# Computed values for crystals that contain hafnium: densities of states near the Fermi level

Calculations with PBEsol in CP2K give the densities of states near the Fermi level of the 11 crystals that contain hafnium listed in the table below. All crystal structures were first relaxed with a different method, namely PBE, and then used in these calculations. The mean atomic mass in the table is not a result of the calculations. It follows directly from the formula.

```
crystal     structure  DOS within 0.2 eV of the Fermi level (states/eV per atom)  mean atomic mass (u)
HfWN             Cmmm                                                       0.65                125.45
ZrHf2V           Imm2                                                       1.36                124.79
HfTa2CrN4        P3m1                                                       0.50                 81.05
ZrHf2BC2         P3m1                                                       0.24                 80.51
HfVWC3           P3m1                                                       0.45                 74.88
Hf2Ti2VSi3         Pm                                                       0.67                 73.49
BaSrHfTaO6      F-43m                                                       0.20                 68.04
HfVN2           P-6m2                                                       0.44                 64.36
HfTiCrN3         P3m1                                                       0.40                 53.40
BaHfH6           R-3m                                                       0.09                 40.23
CaHfH6           R-3m                                                       0.05                 28.08
```

As a broad tendency, the crystals with the higher density of states near the Fermi level are also those with the higher mean atomic mass, but the tendency admits exceptions. Compare Hf2Ti2VSi3 with HfTa2CrN4. The density of states near the Fermi level is 0.67 states/eV per atom for Hf2Ti2VSi3 and 0.50 states/eV per atom for HfTa2CrN4, so that of Hf2Ti2VSi3 is higher. Even so, the mean atomic mass of Hf2Ti2VSi3, 73.49 u, is lower than that of HfTa2CrN4, 81.05 u. Another departure concerns HfVN2 and ZrHf2BC2. Although HfVN2 has the higher density of states near the Fermi level of the two, 0.44 states/eV per atom as opposed to 0.24 states/eV per atom, it shows the lower mean atomic mass: 64.36 u against 80.51 u for ZrHf2BC2. It is useful to split the table. The 4 crystals that contain vanadium average 0.73 states/eV per atom in density of states near the Fermi level, while the others average 0.30 states/eV per atom. The density of states near the Fermi level spans a range from 0.05 states/eV per atom for CaHfH6 up to 1.36 states/eV per atom for ZrHf2V.